The work function and net spin moment per atom of 11 films with (11-20) faces are shown below. They were computed with VASP 6.6.1 at the PBE level.

| crystal | crystal structure | film | work function (eV) | net moment per atom (μB) |
|---|---|---|---|---|
| MnCu(11-20) | R-3m | 6.4 Å | 4.01 | 1.85 |
| CoPd(11-20) | R-3m | 6.7 Å | 4.48 | 1.11 |
| Co3Ag2Pd(11-20) | – | 8 Å, Pd at the surface | 4.42 | 0.95 |
| CoCu(11-20) | R-3m | 3.7 Å | 4.44 | 0.89 |
| TiMnSbAs(11-20) | P3m1 | 5.6 Å | 4.35 | 0.84 |
| CrAgTe2(11-20) | R3m | 8.2 Å | 4.77 | 0.75 |
| NaCrSeS(11-20) | R3m | 3.7 Å | 4.01 | 0.75 |
| CrCuS2(11-20) | R3m | 3.5 Å | 4.85 | 0.75 |
| CrAgS2(11-20) | R3m | 5.3 Å | 5.06 | 0.75 |
| Hf5Mn2Al3(11-20) | – | 8 Å, Mn at the surface | 3.35 | 0.51 |
| KTiS2(11-20) | R-3m | 7.3 Å | 2.94 | 0.23 |

Of the crystals in the table, MnCu(11-20) has the largest net spin moment per atom, at 1.85 μB. KTiS2(11-20) has the smallest, at 0.23 μB. No clear link between the net spin moment per atom and the work function appears in these data. The 3 crystals that contain copper have a mean net spin moment per atom of 1.16 μB. The others have a mean of 0.74 μB.